The table lists the effective electron mass and band gap of 9 crystals that contain magnesium, as calculated with PBEsol in CP2K. The calculations were performed on structures relaxed in advance with PBE.

| crystal | electron mass (mₑ) | band gap (eV) |
|---|---|---|
| MgZrO3 (I4/mcm) | 0.321 | 1.88 |
| Mg2SiSnO6 (R3) | 0.348 | 3.28 |
| MgNiF4 (Cmmm) | 2.118 | 1.33 |
| MgMn2Se3 (Cmcm) | 0.703 | 0.72 |
| Mg2ZrSiO6 (R3) | 0.769 | 4.59 |
| MgZnSi2O6 (R3) | 0.351 | 4.10 |
| MgHf2ZnO6 (R3) | 0.401 | 4.13 |
| BaMgC2O6 (R-3c) | 1.120 | 4.51 |
| MgZnGe2O6 (R3) | 0.249 | 2.52 |

The largest band gap in the table is found for Mg2ZrSiO6 (4.59 eV), the smallest for MgMn2Se3 (0.72 eV). In these data, the effective electron mass gives no clear indication of the band gap. Averaged over the 3 crystals that contain silicon, the band gap is 3.99 eV. The remaining crystals average 2.52 eV. Band gaps are usually underestimated by PBEsol relative to measurement.